# Mean nearest-neighbour distance and density, calculated for crystals that contain nitrogen

Using PBE in CP2K, the mean nearest-neighbour distance and density were calculated for 11 crystals that contain nitrogen, and the results are tabulated below. The mean atomic mass column follows directly from each formula and was not calculated.

\begin{tabular}{lrrrr}
\hline
crystal & structure & mean nearest-neighbour distance (Å) & mean atomic mass (u) & density (g/cm³) \\
\hline
InSn2N & P6\_3/mmc & 2.6858 & 91.56 & 6.9 \\
YN & WC type & 2.4678 & 51.46 & 5.7 \\
ZrHfN2 & C2/m & 2.2704 & 74.43 & 10.4 \\
AlIn5P2N4 & Cm & 2.1789 & 59.92 & 5.5 \\
Ta4N5 & I4/m & 2.1055 & 88.20 & 13.1 \\
GaIn3N4 & Cm & 2.0830 & 58.78 & 6.4 \\
AlGaPN & Cm & 2.0802 & 35.42 & 3.8 \\
Pd2NCl & P4\_2 & 2.0052 & 65.57 & 5.5 \\
Zn6WTeN8 & Pm & 1.9857 & 50.99 & 6.5 \\
MgSiN2 & I-42d & 1.8534 & 20.10 & 3.1 \\
BN & NiAs type & 1.7624 & 12.41 & 3.8 \\
\hline
\end{tabular}

Where the mean nearest-neighbour distance is larger, the mean atomic mass is mostly higher too. Compare YN with Ta4N5: the mean nearest-neighbour distance is 2.4678 Å against 2.1055 Å, so larger for YN, while the mean atomic mass of YN is lower, 51.46 u against 88.20 u. Ta4N5 and AlGaPN have nearly the same mean nearest-neighbour distance (2.1055 Å and 2.0802 Å) but clearly different mean atomic mass: 88.20 u against 35.42 u. As a rule, PBE overestimates volumes slightly, so the densities come out slightly too low.